Here we compare 9 oxygen vacancies in crystals that contain oxygen. We calculate their outward shift of the neighbours, density of states near the Fermi level, maximum shift of a host atom and defect formation energy with PBEsol, using the unnamed plane-wave code.

```
crystal	crystal structure	defect	mean outward shift of neighbours (Å)	DOS within 0.4 eV of the Fermi level (states/eV per atom)	max. shift of a host atom (Å)	defect formation energy (eV)
BaSrTa2O6	P4/mmm	O vacancy (site 2 of 3), cell of 29 atoms	-0.08	0.288	0.077	6.4
Nb2VWO8	Cmm2	O vacancy (site 1 of 4), cell of 23 atoms	-0.05	0.452	0.111	5.8
HfTi2WO8	Pmm2	O vacancy (next to 1 Hf and 2 Ti), cell of 23 atoms	0.04	0.208	0.133	5.7
NbV3O8	Cmmm	O vacancy (site 2 of 3), cell of 23 atoms	0.28	0.485	0.306	4.8
VPbO3	P4mm	O vacancy (1-fold site), cell of 29 atoms	0.30	0.411	0.296	4.5
MgFe4GeO8	F-43m	O vacancy (next to 3 Fe and 1 Mg), cell of 27 atoms	-0.12	0.487	0.212	3.4
Ag2P2O7	C2/m	O vacancy (site 3 of 3), cell of 32 atoms	-0.45	0.305	1.165	2.5
MoO3	ReO3 type	O vacancy, cell of 31 atoms	0.10	0.154	0.104	1.7
Mg2BiO4	spinel	O vacancy, cell of 27 atoms	0.12	0.200	0.232	1.2
```

Across the table, the maximum shift of a host atom and the outward shift of the neighbours vary without a clear pattern between them. If we take the 3 crystals that contain vanadium, their outward shift of the neighbours averages 0.18 Å. The rest average -0.07 Å. The defect energies assume neutral defects and atoms exchanged with the pure elements.